Overview of formation energy, degree of spin polarisation near the Fermi level, maximum atomic spin moment and density in crystals that contain vanadium

The values of formation energy, degree of spin polarisation near the Fermi level, maximum atomic spin moment and density shown here for 7 crystals that contain vanadium come from PBEsol calculations carried out in GPAW 26.7.0.

```json
[
  {"crystal": "KNaVF6", "structure": "F-43m", "formation energy (eV/atom)": -2.8709, "degree of spin polarisation (%)": 100.00, "max. spin moment of an atom (μB)": 0.945, "density (g/cm³)": 2.7},
  {"crystal": "KNa2VF6", "structure": "Fm-3m", "formation energy (eV/atom)": -2.6422, "degree of spin polarisation (%)": 100.00, "max. spin moment of an atom (μB)": 1.801, "density (g/cm³)": 2.5},
  {"crystal": "VMn2FeO6", "structure": "P4/mmm", "formation energy (eV/atom)": -1.2952, "degree of spin polarisation (%)": 57.04, "max. spin moment of an atom (μB)": 4.419, "density (g/cm³)": 5.1},
  {"crystal": "Hf2VNi", "structure": "P4/mmm", "formation energy (eV/atom)": -0.1632, "degree of spin polarisation (%)": 2.20, "max. spin moment of an atom (μB)": 0.249, "density (g/cm³)": 11.9},
  {"crystal": "VAl2Ge", "structure": "P4/mmm", "formation energy (eV/atom)": -0.0345, "degree of spin polarisation (%)": 4.47, "max. spin moment of an atom (μB)": 1.117, "density (g/cm³)": 5.0},
  {"crystal": "VAu4", "structure": "I4/m", "formation energy (eV/atom)": -0.0075, "degree of spin polarisation (%)": 71.32, "max. spin moment of an atom (μB)": 1.655, "density (g/cm³)": 16.8},
  {"crystal": "VMn", "structure": "WC type", "formation energy (eV/atom)": 0.1993, "degree of spin polarisation (%)": 5.36, "max. spin moment of an atom (μB)": 1.275, "density (g/cm³)": 7.3}
]
```

VMn has the highest formation energy in the table, at 0.1993 eV/atom, while KNaVF6 has the lowest formation energy, at -2.8709 eV/atom. On the whole, crystals with a higher density also have a higher formation energy, though the trend is not strict.

This does not hold for KNaVF6 and KNa2VF6. The density of KNaVF6 is higher (2.7 g/cm³ against 2.5 g/cm³), but its formation energy of -2.8709 eV/atom is lower than the -2.6422 eV/atom of KNa2VF6. VMn2FeO6 and VAl2Ge have almost the same density (5.1 g/cm³ and 5.0 g/cm³), but their formation energy differs clearly: -1.2952 eV/atom against -0.0345 eV/atom.